Films with (0001) faces: density of states near the Fermi level and maximum atomic spin moment

The table lists density of states near the Fermi level and maximum atomic spin moment for 12 films with (0001) faces. All values were calculated with r2SCAN in VASP 6.6.1. Before these calculations, all structures had been relaxed with PBEsol.

```
crystal         crystal structure                     film  DOS within 0.2 eV of the Fermi level (states/eV per atom)  max. spin moment of an atom (μB)
Ce2SeO2(0001)                   –  12 Å, Se at the surface                                                       0.55                             0.947
Ce2O3(0001)                     –   12 Å, O at the surface                                                       1.43                             0.948
TiCoO3(0001)                  R-3                    9.2 Å                                                       0.46                             2.655
Mn3Sn(0001)              P6_3/mmc                    8.5 Å                                                       0.87                             3.613
FeRu2(0001)                     –  13 Å, Fe at the surface                                                       1.27                             3.023
VAlO3(0001)                   R-3                   18.2 Å                                                       0.41                             1.825
Fe3Ni2(0001)                 R-3m                   12.1 Å                                                       1.03                             3.207
CoNi2(0001)                     –  12 Å, Ni at the surface                                                       0.96                             1.927
Al2Ni9Ge(0001)              P-3m1                   18.3 Å                                                       0.65                             0.424
Fe2O3(0001)                  R-3c                    6.6 Å                                                       0.56                             3.730
Li2Mn(0001)                     –  15 Å, Mn at the surface                                                       0.57                             4.231
Mn3Fe4(0001)                 R-3m                    5.6 Å                                                       0.77                             3.288
```

For these crystals, the density of states near the Fermi level and the maximum atomic spin moment appear unrelated.